Calculated c-axis product of resistivity and mean free path and Drude plasma energy for crystals of two elements

FLEUR MaX-R8.1 calculations with LDA (VWN) gave the c-axis product of resistivity and mean free path and Drude plasma energy of the 14 crystals of two elements set out in the table. The crystal structures had been relaxed beforehand with PBEsol. The mean atomic mass is not a calculated result. It follows directly from the formula.

| crystal | c-axis product of resistivity and mean free path (×10⁻¹⁶ Ω m²) | Drude plasma energy (eV) | mean atomic mass (u) |
|---|---|---|---|
| WC (WC type) | 27.040 | 3.383 | 97.93 |
| MoC (WC type) | 18.355 | 4.306 | 53.98 |
| MoSb (WC type) | 13.658 | 4.430 | 108.86 |
| TiH2 (I4/mmm) | 13.468 | 3.166 | 16.63 |
| CuPt (WC type) | 12.407 | 6.956 | 129.31 |
| LiMg (P4/mmm) | 9.661 | 6.977 | 15.62 |
| MoP (WC type) | 8.844 | 5.575 | 63.46 |
| NiCu (P4/mmm) | 8.781 | 5.893 | 61.12 |
| CuIr (WC type) | 7.806 | 6.062 | 127.88 |
| NiMo (P4/mmm) | 7.109 | 7.041 | 77.32 |
| CuIr (P4/mmm) | 5.425 | 7.538 | 127.88 |
| PdIr (P4/mmm) | 4.652 | 7.716 | 149.32 |
| PtIr (R-3m) | 3.888 | 8.562 | 193.65 |
| PtIr (P4/mmm) | 3.564 | 8.678 | 193.65 |

The Drude plasma energy is highest for PtIr (P4/mmm) (8.678 eV) and lowest for TiH2 (3.166 eV). C-axis product of resistivity and mean free path and Drude plasma energy broadly run against each other here: a larger c-axis product of resistivity and mean free path usually comes with a lower Drude plasma energy. MoC goes against this: its c-axis product of resistivity and mean free path is larger than that of TiH2 (18.355 ×10⁻¹⁶ Ω m² against 13.468 ×10⁻¹⁶ Ω m²), yet its Drude plasma energy is higher (4.306 eV against 3.166 eV). CuPt and MoP are a further exception: CuPt has the larger c-axis product of resistivity and mean free path (12.407 ×10⁻¹⁶ Ω m² against 8.844 ×10⁻¹⁶ Ω m²), yet its Drude plasma energy is higher, at 6.956 eV against 5.575 eV. Mean Drude plasma energy: 8.065 eV for the 3 crystals that contain platinum, 5.644 eV for all the others.